### Effective electron mass, minimum optical phonon frequency and longitudinal speed of sound: results for crystals that contain lithium

Here are the calculated effective electron mass, minimum optical phonon frequency and longitudinal speed of sound of 6 crystals that contain lithium. Method: PW91, run in SIESTA 5.4.2.

| crystal | electron mass (mₑ) | min. optical phonon at Γ (cm⁻¹) | longitudinal speed of sound (km/s) |
|---|---|---|---|
| LiZnAlF6 (P312) | 0.6 | 138.7 | 6.113 |
| Li4H3IO3 (P2_1/m) | 0.5 | 46.2 | 3.738 |
| Na3LiBr4 (P-43m) | 0.4 | -34.7 | 2.572 |
| Na3LiI4 (P-43m) | 0.4 | -27.9 | 2.075 |
| NaLiS (half-Heusler) | 0.3 | 231.3 | 5.536 |
| LiBiTe2 (R-3m) | 0.2 | 55.0 | 2.976 |

In most cases, the crystal with the higher longitudinal speed of sound also has the higher minimum optical phonon frequency. The trend fails for LiZnAlF6 and NaLiS. LiZnAlF6 has the higher longitudinal speed of sound of the two, 6.113 km/s against 5.536 km/s. Still, its minimum optical phonon frequency is lower, at 138.7 cm⁻¹ against 231.3 cm⁻¹. The longitudinal speed of sound is highest for LiZnAlF6, with 6.113 km/s, and lowest for Na3LiI4, with 2.075 km/s. A minus sign in the frequency column marks an imaginary frequency. Such a frequency means that this form of the structure is not stable.